This table holds calculated minimum optical phonon frequency, isotopically pure lattice thermal conductivity at 300 K and lattice parameter a for 9 crystals of space group I-4m2. The calculations used PET-OMat-S+D3(BJ) and were run in UPET 0.3.1.

| crystal | min. optical phonon at Γ (cm⁻¹) | lattice thermal conductivity at 300 K, single isotopes (W/(m K)) | a (Å) |
|---|---|---|---|
| Zn2HgTe2Se | 24.27 | 1.4 | 4.30 |
| Mg3TeSe2 | 49.35 | 7.2 | 4.31 |
| Ga3SbAs2 | 55.82 | 18.3 | 4.13 |
| Ga3As2P | 63.70 | 28.3 | 3.96 |
| Al2InAsP2 | 75.43 | 27.7 | 4.00 |
| Al2GaAsP2 | 90.65 | 42.7 | 3.90 |
| Al2GaP2N | 103.96 | 30.3 | 3.62 |
| NbGaO4 | 124.66 | 4.9 | 3.84 |
| NbAlO4 | 167.68 | 12.0 | 3.82 |

The minimum optical phonon frequency is highest for NbAlO4 (167.68 cm⁻¹) and lowest for Zn2HgTe2Se (24.27 cm⁻¹). Where the minimum optical phonon frequency is higher, the lattice parameter a is mostly smaller. Against this trend, Mg3TeSe2 has a lattice parameter a of 4.31 Å, which is larger than the 4.30 Å of Zn2HgTe2Se, although its minimum optical phonon frequency of 49.35 cm⁻¹ is higher than the 24.27 cm⁻¹ of Zn2HgTe2Se. Crystals that contain aluminium (4 of them) average 109.43 cm⁻¹ in minimum optical phonon frequency, while the others average 63.56 cm⁻¹.